# Results for crystals of space group P3m1 that contain nitrogen: lattice parameter a and formation energy

Calculations with r2SCAN+rVV10 in VASP 6.6.1 have given us the lattice parameter a and formation energy of 18 crystals of space group P3m1 that contain nitrogen, which are set out in the table below. The mean atomic mass depends only on the formula, so it is not an outcome of the calculations.

```
crystal      a (Å)  formation energy (eV/atom)  mean atomic mass (u)
Al3B3PN5     2.774                     -0.8756                 17.87
GaB5PN5      2.606                     -0.4204                 18.73
GaBN2        2.867                     -0.0072                 27.14
Ga3B3P2N4    2.922                     -0.3498                 29.96
GaAlN2       3.140                     -1.2302                 31.18
Al3B3Sb2N4   3.055                     -0.3526                 34.41
GaB3As2N2    3.130                      0.3980                 35.00
ScGaN2       3.368                     -1.2729                 35.67
In3B3PN5     2.923                     -0.0275                 39.82
In3B3P2N4    3.066                      0.0207                 41.24
GaBAsN       2.629                     -0.3325                 42.37
InAlN2       3.302                     -0.8280                 42.45
MgSnN2       3.416                     -0.4884                 42.76
ZrTiNbN3     3.127                     -1.7168                 45.67
ScInN2       3.549                     -1.0671                 46.95
AlGa2SbN2    3.125                     -0.5355                 52.70
Al4In2Sb3N3  3.238                     -0.3548                 62.07
InBSbN       3.409                      0.2005                 65.35
```

The table suggests that a larger lattice parameter a goes, more often than not, with a higher mean atomic mass. This tendency does not hold everywhere. GaAlN2 has a larger lattice parameter a than GaBAsN (3.140 Å against 2.629 Å), yet its mean atomic mass of 31.18 u is lower than the 42.37 u of GaBAsN. Of all the entries, ScInN2 shows the largest lattice parameter a, namely 3.549 Å, and GaB5PN5 the smallest, namely 2.606 Å. On average, the lattice parameter a is 2.938 Å among the 10 crystals that contain boron, compared with 3.283 Å among the rest of the table.